**Computed distance to the site's neighbours, change in volume per atom and density of states near the Fermi level for point defects in crystals that contain nitrogen**

Using Quantum ESPRESSO with PBEsol, I obtained the distance to the site's neighbours, change in volume per atom and density of states near the Fermi level of 12 point defects in crystals that contain nitrogen, listed in the table below.

\begin{tabular}{lrrrrr}
\hline
crystal & crystal structure & defect & mean distance to neighbours (Å) & change in volume (\%) & DOS within 0.4 eV of the Fermi level (states/eV per atom) \\
\hline
Ba3NaN & P6\_3/mmc & C-doped, cell of 30 atoms & 2.7422 & 0.77 & 0.76 \\
TaNb4N5 & Amm2 & 20\% Cl & 2.7286 & 11.66 & 0.31 \\
NbN & WC type & 12.5\% Bi & 2.4242 & 5.40 & 0.22 \\
Zr2CN & R-3m & 25\% B & 2.3316 & 1.44 & 0.25 \\
Zr3Hf2N5 & R-3m & 20\% O & 2.3053 & -0.01 & 0.33 \\
TiN & rock salt & P-doped, cell of 32 atoms & 2.2782 & 3.89 & 0.42 \\
Ti4CN3 & Pm-3m & F-doped, cell of 32 atoms & 2.2737 & 1.06 & 0.40 \\
Zr2N & P4\_2/mnm & O-doped, cell of 24 atoms & 2.2663 & -0.17 & 0.50 \\
ZrN & NiAs type & 5.56\% Hf & 2.2558 & -0.20 & 0.26 \\
In4SbAs2N & Pmm2 & 12.5\% C & 2.1832 & -3.66 & 0.18 \\
ZrTi3Nb2N6 & P4/mmm & 8.33\% C & 2.1425 & 0.40 & 0.43 \\
TiCrN2 & P4/mmm & Ni-doped, cell of 32 atoms & 2.1168 & 0.09 & 0.52 \\
\hline
\end{tabular}

There is a general tendency for the distance to the site's neighbours to be larger when the change in volume per atom is larger. This does not hold for P-doped TiN and C-doped Ba3NaN. Although the change in volume per atom of P-doped TiN is larger (3.89 % compared with 0.77 %), its distance to the site's neighbours of 2.2782 Å is smaller than the 2.7422 Å of C-doped Ba3NaN.

C-doped Ba3NaN has the largest distance to the site's neighbours in the table, at 2.7422 Å, while the smallest distance to the site's neighbours, 2.1168 Å, belongs to Ni-doped TiCrN2. The mean distance to the site's neighbours is 2.2028 Å among the 4 crystals that contain titanium and 2.4047 Å among the others.